### Table of minimum direct gaps for crystals that contain iodine

The following table covers 18 crystals that contain iodine and gives their minimum direct gaps as calculated with r2SCAN+D4 in VASP. We relax all structures with PBE+D3(BJ) before these calculations. The formula alone sets the mean atomic mass, so this column is not a calculated result.

\begin{tabular}{lrrr}
\hline
crystal & structure & mean atomic mass (u) & minimum direct gap (eV) \\
\hline
CuAuICl & Pmm2 & 106 & 0.480 \\
LiIO4 & I4\_1/a & 33 & 2.240 \\
AuTeI & P2\_1/c & 150 & 1.038 \\
BiTeI & P2\_1/c & 154 & 1.374 \\
CdI2 & CdI2 type & 122 & 3.099 \\
LiAuICl & Pmm2 & 92 & 1.587 \\
SI2O6 & C2/c & 42 & 2.288 \\
Ca4BiI5 & I4/mmm & 100 & 2.028 \\
Bi2I5Br & Cm & 142 & 2.544 \\
BiSbSe2I2 & Pmn2\_1 & 124 & 1.685 \\
CuTe2I & P2\_1/c & 111 & 0.910 \\
CdI2 & R3m & 122 & 2.805 \\
Ca4SbI5 & I4/mmm & 92 & 2.089 \\
Rb5PI2 & P4/mmm & 89 & 1.125 \\
LiInI2Br2 & P2/m & 89 & 2.034 \\
AgAuI2 & P3m1 & 140 & 1.130 \\
CdI2 & P6\_3mc & 122 & 2.734 \\
CdI2 & P3m1 & 122 & 2.862 \\
\hline
\end{tabular}

These results do not tie the mean atomic mass to the minimum direct gap in any consistent way.